Crystals that contain arsenic, calculated formation energy, density of states near the Fermi level and density

For 10 crystals that contain arsenic, formation energy, density of states near the Fermi level and density were calculated with RPBE, using SIESTA.

| crystal | structure | formation energy (eV/atom) | DOS within 0.2 eV of the Fermi level (states/eV per atom) | density (g/cm³) |
|---|---|---|---|---|
| NiAs2S6 | P-31m | 0.189 | 0.9 | 3.8 |
| NiAs2Se6 | P-31m | 0.149 | 0.9 | 5.4 |
| BaNi2As2 | C2/m | -0.655 | 0.8 | 6.3 |
| BaCo2As2 | I4/mmm | -0.566 | 0.7 | 6.5 |
| Pb2BiAsS6 | C2/m | -0.176 | 0.7 | 5.6 |
| ZrHfAsC | P3m1 | -0.814 | 0.7 | 8.9 |
| GaAs | rock salt | -0.031 | 0.6 | 5.8 |
| BaPd2As2 | C2/m | -0.765 | 0.5 | 7.3 |
| GaAs | NiAs type | -0.007 | 0.5 | 5.8 |
| BaCu2As2 | C2/m | -0.539 | 0.4 | 6.2 |

The highest density belongs to ZrHfAsC (8.9 g/cm³), the lowest to NiAs2S6 (3.8 g/cm³). Where the formation energy is higher, the density is usually lower.

GaAs (NiAs type) does not fit this trend. Its formation energy is higher than that of Pb2BiAsS6 (-0.007 eV/atom against -0.176 eV/atom), yet its density is higher (5.8 g/cm³ against 5.6 g/cm³). 3 crystals here contain nickel. Their density averages 5.2 g/cm³, against 6.6 g/cm³ for the others.